For 7 crystals that contain cadmium we calculated the volume per atom and net spin moment per atom with PBE, using VASP 6.6.1, and the results are collected in the table below. The column of mean atomic masses is derived from the formulas, not from the calculations. PBE usually gives volumes slightly larger than measured, and so densities slightly too low.

| crystal | volume per atom (Å³) | mean atomic mass (u) | net moment per atom (μB) |
|---|---|---|---|
| TmCd (CsCl type) | 27.0 | 141 | 0.659 |
| Lu5Cd4Ni2 (Pbam) | 21.9 | 131 | 0.000 |
| LuCd3Ni (Pm-3m) | 20.2 | 114 | 0.000 |
| Lu3Ga4Cd2Ni2 (Pmmn) | 18.9 | 104 | 0.000 |
| CrCdGe (Pnma) | 18.3 | 79 | 1.046 |
| La6Mg16CrCd6 (Fm-3m) | 25.4 | 67 | 0.120 |
| Ca5CdCo2 (I4/mcm) | 28.1 | 54 | 0.252 |

Sorting the crystals by net spin moment per atom gives no clear ordering of the mean atomic mass. The mean net spin moment per atom is 0.000 μB among the 3 crystals that contain lutetium and 0.519 μB among those that do not.